Below are the formation energy and lattice parameter a of 6 crystals of space group P4_2/mnm that contain arsenic, obtained from PBEsol calculations in VASP 6.6.1. The mean atomic mass is independent of the calculations, being determined by the formula.

```
crystal   formation energy (eV/atom)  mean atomic mass (u)   a (Å)
ZrNi4As2                       -0.62                  68.0  6.9922
MgAs2O6                        -1.63                  30.0  4.4548
HfNi4As2                       -0.56                  80.4  6.9570
LuNi4As2                       -0.67                  79.9  7.0816
AlAs                           -0.37                  51.0  6.9025
TiNi4As2                       -0.48                  61.8  6.8680
```

Ordered by mean atomic mass, the crystals fall roughly into the same order of lattice parameter a. HfNi4As2 is an exception: its mean atomic mass is higher than that of ZrNi4As2 (80.4 u against 68.0 u), yet its lattice parameter a is smaller (6.9570 Å against 6.9922 Å). The lattice parameter a ranges from 4.4548 Å for MgAs2O6 to 7.0816 Å for LuNi4As2. Replacing one element by its heavier group neighbours does not shift the lattice parameter a steadily either way: TiNi4As2 6.8680 Å, ZrNi4As2 6.9922 Å, HfNi4As2 6.9570 Å.